### Table of minimum direct gap, formation energy and volume per atom for crystals of space group C2/m

Here are minimum direct gap, formation energy and volume per atom for 9 crystals of space group C2/m. The calculations used PBEsol and were carried out in CP2K 2026.2.

| crystal | minimum direct gap (eV) | formation energy (eV/atom) | volume per atom (Å³) |
|---|---|---|---|
| Pb3Te2Se | 0.39 | −0.42 | 32.88 |
| Pb6Te3Se2S | 0.47 | −0.46 | 31.25 |
| KHgS | 1.08 | −0.68 | 27.63 |
| LaLuSe3 | 0.93 | −1.77 | 27.57 |
| LaLuS3 | 1.87 | −2.06 | 23.91 |
| LaLuO3 | 3.88 | −3.44 | 14.55 |
| ZrGeO4 | 3.46 | −2.46 | 13.21 |
| ZrTiO4 | 3.03 | −3.25 | 12.89 |
| LuGaO3 | 3.01 | −2.65 | 12.04 |

Crystals with a larger minimum direct gap mostly have a lower formation energy. Compare KHgS with LaLuSe3. The minimum direct gap of KHgS, 1.08 eV, is larger than the 0.93 eV of LaLuSe3. The formation energy of KHgS, −0.68 eV/atom, is higher than the −1.77 eV/atom of LaLuSe3. This goes against the tendency. The 4 crystals that contain oxygen have a mean minimum direct gap of 3.34 eV. The others have a mean of 0.95 eV.